Table of formation energy and minimum direct gap for 9 crystals of three elements. The calculations were done in SIESTA with PBE.

| crystal | structure | formation energy (eV/atom) | minimum direct gap (eV) |
|---|---|---|---|
| Ga3In2N5 | R-3m | 0.0341 | 0.66 |
| Hf2GeN4 | P2_1/m | −1.1085 | 1.49 |
| ZrHf3O8 | Amm2 | −3.5880 | 4.39 |
| HfSi5C6 | Pm | −0.1210 | 1.51 |
| GaTlF4 | I-4m2 | −2.3151 | 4.53 |
| Hf3TiO8 | Amm2 | −3.4480 | 2.88 |
| BeSiN2 | Pna2_1 | −1.3188 | 5.28 |
| MgZnO2 | I4_1/amd | −2.0799 | 2.84 |
| TiSe2O6 | P2_1/c | −1.2915 | 2.49 |

- In most cases the crystal with the higher formation energy has the smaller minimum direct gap.
- Not every pair follows it. For BeSiN2 the formation energy is −1.3188 eV/atom and for Hf3TiO8 it is −3.4480 eV/atom, but the minimum direct gap of BeSiN2 (5.28 eV) is larger than that of Hf3TiO8 (2.88 eV).
- The minimum direct gap runs from 0.66 eV for Ga3In2N5 up to 5.28 eV for BeSiN2.